The band gaps of 10 crystals of three elements were calculated with LDA in FLEUR, and the results are collected in the following table. The crystal structures used here had previously been relaxed with rev-vdW-DF2. No calculation is needed for the mean atomic mass, which follows from the composition given by the formula.

\begin{tabular}{lrrr}
\hline
crystal & structure & band gap (eV) & mean atomic mass (u) \\
\hline
SnPb3O4 & I4mm & 0.876 & 100.5 \\
W3MoTe8 & P-6m2 & 0.728 & 139.0 \\
Ge2SeS & Pmn2\_1 & 0.725 & 64.1 \\
WMo3Te8 & P-6m2 & 0.706 & 124.4 \\
Pb4Se3S & Pmm2 & 0.228 & 137.2 \\
Sn2TeSe & Amm2 & 0.177 & 111.0 \\
VTeSe & P-3m1 & 0.000 & 85.8 \\
MoSbI & P-6m2 & 0.000 & 114.9 \\
Cu2ICl & Amm2 & 0.000 & 72.4 \\
NbMnI6 & P-31m & 0.000 & 113.7 \\
\hline
\end{tabular}

The mean atomic mass shows no systematic dependence on the band gap for these crystals. Averaged over the 3 crystals that contain iodine, the band gap is 0.000 eV. For the remaining crystals the mean is 0.491 eV.